# Effective hole mass and minimum direct gap of single layers

The effective hole mass and minimum direct gap below were calculated for 6 single layers with GLLB-SC, using GPAW. Before these calculations, the crystal structures had been relaxed with PBE+D3(BJ).

| crystal | hole mass (mₑ) | minimum direct gap (eV) |
|---|---|---|
| ZrHfS4 | 0.305 | 2.27 |
| ZrS2 | 0.315 | 2.97 |
| WMoSe4 | 0.538 | 2.12 |
| ZrHfSe4 | 0.213 | 1.14 |
| HfS2 | 0.297 | 3.26 |
| W2MoTeS5 | 0.530 | 2.37 |

The effective hole mass says little about the minimum direct gap in this set of crystals.